Here you'll find 8 crystals of three elements. For each, the mean nearest-neighbour distance, density and band gap were calculated with BLYP in SIESTA.

```
crystal                    mean nearest-neighbour distance (Å)  density (g/cm³)  band gap (eV)
ScReC2 (P6_3/mmc)                                       2.2147              9.4            0.0
LiFeP (P4/nmm)                                          2.3779              3.7            0.0
TiMn4Al8 (I4/mmm)                                       2.5659              4.2            0.0
Na2SeO (P-6m2)                                          2.4454              2.8            0.2
CaTiO3 (cubic perovskite)                               2.1219              3.7            1.8
TaNb3O10 (Pm)                                           1.8783              4.1            2.4
ZrTiO4 (P2/c)                                           1.9801              4.1            2.7
LuTaO4 (P2/c)                                           1.9966              8.9            4.2
```

At 9.4 g/cm³, the density of ScReC2 is the highest density here. The lowest density is that of Na2SeO, at 2.8 g/cm³. There is no clear connection between the density and the mean nearest-neighbour distance for these crystals.

Band gaps calculated with BLYP are usually smaller than measured ones. Volumes from BLYP tend to be a little larger than measured ones, which makes the densities slightly too low.